Calculated density and mean nearest-neighbour distance of crystals of space group Imm2

The table below lists the density and mean nearest-neighbour distance of 13 crystals of space group Imm2, as calculated with PBEsol in VASP 6.6.1. The mean atomic mass is determined by the formula alone and does not come from the calculations.

| crystal | density (g/cm³) | mean nearest-neighbour distance (Å) | mean atomic mass (u) |
|---|---|---|---|
| NbRhIr2O8 | 9.03 | 1.97 | 59.02 |
| ZnHg2Te2S | 7.19 | 2.61 | 125.64 |
| Zn2Hg3Te4Se | 7.15 | 2.64 | 132.19 |
| Ti2Mo2CN | 7.09 | 2.03 | 52.28 |
| Y2Sc2In3N7 | 6.63 | 2.30 | 50.73 |
| SiGe3Sn2 | 5.14 | 2.52 | 80.57 |
| Ga2Se3 | 5.12 | 2.38 | 75.27 |
| Si3Ge3Sn4 | 4.91 | 2.54 | 77.70 |
| Cs2SnI4Br2 | 4.75 | 3.04 | 116.88 |
| Ca3MgCdO5 | 4.41 | 2.28 | 33.69 |
| B3AsP2 | 3.84 | 1.97 | 28.22 |
| Si3Sn | 3.64 | 2.41 | 50.74 |
| K4HfCO6 | 3.52 | 1.94 | 36.91 |

The largest mean nearest-neighbour distance in the table is found for Cs2SnI4Br2 (3.04 Å), the smallest for K4HfCO6 (1.94 Å). For most entries, a higher mean atomic mass is accompanied by a larger mean nearest-neighbour distance. An exception is found in NbRhIr2O8 and Y2Sc2In3N7: NbRhIr2O8 has the higher mean atomic mass of the two (59.02 u against 50.73 u), yet its mean nearest-neighbour distance is smaller than that of Y2Sc2In3N7 (1.97 Å against 2.30 Å).